All values in the table below are results of calculations with PBEsol in GPAW. They give the surface energy relative to the bulk and H2, minimum direct gap, ionisation energy and electron affinity of 7 films with (10-10) faces.

```
crystal,crystal structure,film,surface energy against bulk and H2 (J/m²),minimum direct gap (eV),ionisation energy (eV),electron affinity (eV)
Ge3Sn(10-10),P-3m1,"10.8 Å, H-capped",0.33,0.26,4.275,4.0
SiSn(10-10),P-3m1,"14.7 Å, H-capped",0.29,0.59,4.392,3.8
Ge(10-10),P6_3/mmc,"10.4 Å, H-capped",0.33,0.66,4.243,3.6
Si(10-10),P6_3/mmc,"10.0 Å, H-capped",0.19,0.70,4.523,3.8
SiGe(10-10),P6_3mc,"6.8 Å, H-capped",0.24,0.94,4.544,3.6
SnC(10-10),wurtzite,"6.1 Å, H-capped",-0.17,2.29,4.612,2.3
SiC(10-10),wurtzite,"16.0 Å, H-capped",0.00,2.78,4.911,2.5
```

The mean surface energy relative to the bulk and H2 is 0.30 J/m² over the 3 crystals that contain germanium and 0.08 J/m² over the remaining ones. A higher surface energy relative to the bulk and H2 goes, as a rule, with a lower ionisation energy. A counterexample is provided by SiGe(10-10) and Si(10-10). The surface energy relative to the bulk and H2 is 0.24 J/m² for SiGe(10-10) and 0.19 J/m² for Si(10-10), so that of SiGe(10-10) is higher. The ionisation energy is 4.544 eV for SiGe(10-10) and 4.523 eV for Si(10-10), so that of SiGe(10-10) is higher.